Data set on crystals of three elements: maximum zone-centre phonon frequency without LO shift, bulk modulus, elastic constant C33 and mean nearest-neighbour distance

In the table, 10 crystals of three elements are listed together with their maximum zone-centre phonon frequency without LO shift, bulk modulus, elastic constant C33 and mean nearest-neighbour distance, obtained from PET-OMat-S calculations performed in UPET.

```
crystal   structure  max. phonon at Γ, no LO shift (cm⁻¹)  bulk modulus (GPa)  C33 (GPa)  mean nearest-neighbour distance (Å)
CoRu3Mo3        R3m                                   218                 246        424                                 2.69
Al3CoPt4       P3m1                                   373                 170        323                                 2.55
TiV3Cr8       P-4m2                                   454                 204        277                                 2.51
AlGa2P3        P3m1                                   431                  77        161                                 2.38
TaVS8          P422                                   389                  66        153                                 2.24
B2TeS2       I4_1md                                   747                  74        151                                 2.01
Mg2TeSe       P-6m2                                   327                  52        107                                 2.86
GaInP2        P-4m2                                   325                  67        104                                 2.45
Sn5Te4S      I4/mmm                                   169                  36         99                                 3.06
CaMgSn2      P4/mmm                                   206                  38         67                                 3.29
```

The lowest elastic constant C33 was calculated for CaMgSn2, 67 GPa, whereas CoRu3Mo3 reaches the highest elastic constant C33 in the set, 424 GPa. The elastic constants C33 roughly follow the bulk moduli, with the higher elastic constants C33 found mostly among the crystals of higher bulk modulus. This does not hold for TiV3Cr8 compared with Al3CoPt4. With a higher bulk modulus, 204 GPa versus 170 GPa, TiV3Cr8 nonetheless has a lower elastic constant C33, 277 GPa versus 323 GPa.